Here we list 12 films with (010) faces together with their ionisation energy, minimum direct gap and electron affinity. The values are results of r2SCAN calculations that we run in the unnamed plane-wave code. All structures come from a prior relaxation with PBE.

<table>
<tr><th>crystal</th><th>crystal structure</th><th>film</th><th>ionisation energy (eV)</th><th>minimum direct gap (eV)</th><th>electron affinity (eV)</th></tr>
<tr><td>K2Au2GeSe4(010)</td><td>Fddd</td><td>7.0 Å</td><td>5.35</td><td>2.17</td><td>3.2</td></tr>
<tr><td>AlGaInBSb4(010)</td><td>Cm</td><td>8.5 Å</td><td>5.00</td><td>1.17</td><td>4.0</td></tr>
<tr><td>Cd2HgTe2Se(010)</td><td>Imm2</td><td>4.6 Å</td><td>5.55</td><td>1.79</td><td>3.8</td></tr>
<tr><td>Na3ScCl6(010)</td><td>P2_1/c</td><td>3.6 Å</td><td>7.03</td><td>2.72</td><td>4.3</td></tr>
<tr><td>GaIn5As6(010)</td><td>Cm</td><td>19.5 Å</td><td>5.05</td><td>0.56</td><td>4.5</td></tr>
<tr><td>YTaPb2O6(010)</td><td>Amm2</td><td>9.3 Å</td><td>6.31</td><td>2.96</td><td>3.4</td></tr>
<tr><td>GaIn2Sb2As(010)</td><td>Cm</td><td>4.5 Å</td><td>5.15</td><td>1.70</td><td>3.7</td></tr>
<tr><td>GeSn(010)</td><td>P2_1/m</td><td>4.4 Å, H-capped</td><td>5.08</td><td>1.97</td><td>3.4</td></tr>
<tr><td>Al2AsP(010)</td><td>Cm</td><td>7.9 Å</td><td>5.84</td><td>1.82</td><td>4.2</td></tr>
<tr><td>K2NaAlAs2(010)</td><td>Ibam</td><td>22.7 Å</td><td>2.04</td><td>1.43</td><td>0.8</td></tr>
<tr><td>Sc3Al2N5(010)</td><td>Immm</td><td>6.6 Å</td><td>4.04</td><td>1.36</td><td>2.7</td></tr>
<tr><td>SiGe(010)</td><td>Amm2</td><td>5.9 Å, H-capped</td><td>4.84</td><td>1.63</td><td>3.2</td></tr>
</table>

- The minimum direct gap ranges from 0.56 eV for GaIn5As6(010) to 2.96 eV for YTaPb2O6(010).
- As a rule, where the ionisation energy is higher, the minimum direct gap is larger too.
- The tendency does not hold for GaIn5As6(010) and K2NaAlAs2(010). With 5.05 eV against 2.04 eV, GaIn5As6(010) has the higher ionisation energy, yet its minimum direct gap (0.56 eV) is smaller than that of K2NaAlAs2(010) (1.43 eV).
- Compare GaIn5As6(010) and GaIn2Sb2As(010): almost equal in ionisation energy (5.05 eV, 5.15 eV), they part clearly in minimum direct gap (0.56 eV, 1.70 eV).
- A mean minimum direct gap of 1.14 eV holds for the 3 crystals that contain indium, against 1.98 eV for the remaining ones.